### Calculated defect formation energy and density of states near the Fermi level of point defects in crystals that contain tungsten

Calculations with rev-vdW-DF2, run in VASP 6.6.1, supplied the defect formation energy and density of states near the Fermi level of the 14 point defects in crystals that contain tungsten collected in the table below.

<table>
<tr><th>crystal</th><th>crystal structure</th><th>defect</th><th>defect formation energy (eV)</th><th>DOS within 0.4 eV of the Fermi level (states/eV per atom)</th></tr>
<tr><td>NbW3Se7S</td><td>P3m1</td><td>Se vacancy (site 6 of 7), cell of 35 atoms</td><td>3.146</td><td>0.235</td></tr>
<tr><td>TiWSe4</td><td>P-6m2</td><td>Se vacancy (next to 3 Ti), cell of 23 atoms</td><td>1.519</td><td>0.297</td></tr>
<tr><td>TaWSe3S</td><td>P3m1</td><td>Ta vacancy, cell of 23 atoms</td><td>4.293</td><td>0.299</td></tr>
<tr><td>WC</td><td>R3m</td><td>C interstitial, cell of 29 atoms</td><td>4.511</td><td>0.303</td></tr>
<tr><td>NbWSe4</td><td>P-6m2</td><td>Nb vacancy, cell of 23 atoms</td><td>4.083</td><td>0.304</td></tr>
<tr><td>WSnSe2S2</td><td>P3m1</td><td>S vacancy (next to 3 W), cell of 23 atoms</td><td>4.093</td><td>0.360</td></tr>
<tr><td>NbW2MoSe8</td><td>Pmm2</td><td>Se vacancy (next to 1 Mo and 2 W), cell of 23 atoms</td><td>3.285</td><td>0.382</td></tr>
<tr><td>NbW3Te8</td><td>Pm</td><td>Te vacancy (site 3 of 8), cell of 23 atoms</td><td>2.799</td><td>0.419</td></tr>
<tr><td>TaWS4</td><td>P-6m2</td><td>S vacancy (next to 3 W), cell of 23 atoms</td><td>3.729</td><td>0.424</td></tr>
<tr><td>NbWTe2S2</td><td>P-6m2</td><td>Te interstitial, cell of 25 atoms</td><td>3.600</td><td>0.425</td></tr>
<tr><td>TiWTe2Se2</td><td>P-6m2</td><td>W-on-Ti antisite, cell of 24 atoms</td><td>1.790</td><td>0.497</td></tr>
<tr><td>TaWSe4</td><td>P-6m2</td><td>Se-on-W antisite, cell of 24 atoms</td><td>4.099</td><td>0.529</td></tr>
<tr><td>PtWTeS3</td><td>P3m1</td><td>Pt-on-W antisite, cell of 24 atoms</td><td>2.233</td><td>0.631</td></tr>
<tr><td>NbWS4</td><td>P-6m2</td><td>W vacancy, cell of 23 atoms</td><td>6.077</td><td>0.677</td></tr>
</table>

- Of all the crystals listed, the W vacancy in NbWS4 has the highest density of states near the Fermi level, namely 0.677 states/eV per atom, and the Se vacancy in NbW3Se7S the lowest, namely 0.235 states/eV per atom.
- Comparing the defect formation energy with the density of states near the Fermi level reveals no obvious pattern among these crystals.
- Although the Nb vacancy in NbWSe4 and the Se-on-W antisite in TaWSe4 share almost the same defect formation energy, namely 4.083 eV and 4.099 eV, they differ markedly in density of states near the Fermi level, with 0.304 states/eV per atom and 0.529 states/eV per atom.